For 9 films with (010) faces, we calculated the density of states near the Fermi level and maximum atomic spin moment with LDA, using SIESTA. The results are collected in the table below. Before the calculations reported here, each structure was relaxed with PBEsol.

```
crystal          crystal structure                     film  DOS within 0.2 eV of the Fermi level (states/eV per atom)  max. spin moment of an atom (μB)
RbCuBr3(010)                  Pbcn                   12.2 Å                                                       0.74                             0.000
Zr2VN3(010)                   Immm                    4.5 Å                                                       0.66                             0.539
CrMo(010)                     Cmmm                    6.4 Å                                                       1.19                             0.604
Fe2SnSb3(010)                    –  13 Å, Sn at the surface                                                       0.68                             1.390
FeTe2(010)                       –   9 Å, Te at the surface                                                       1.03                             1.571
MnFe2Ni3B6(010)                  –   9 Å, Mn at the surface                                                       0.45                             1.940
NbMnP(010)                    Pnma                    7.1 Å                                                       0.95                             2.608
FeCo(010)                     Cmme                    4.0 Å                                                       1.11                             2.675
FeNiB(010)                    Ima2                    7.5 Å                                                       0.86                             2.702
```

Looking at the maximum atomic spin moment, the largest value belongs to FeNiB(010) (2.702 μB) and the smallest to RbCuBr3(010) (0.000 μB). Knowing the maximum atomic spin moment of a crystal in this set says little about its density of states near the Fermi level. The mean maximum atomic spin moment is 2.056 μB among the 5 entries that contain iron and 0.938 μB among those that do not.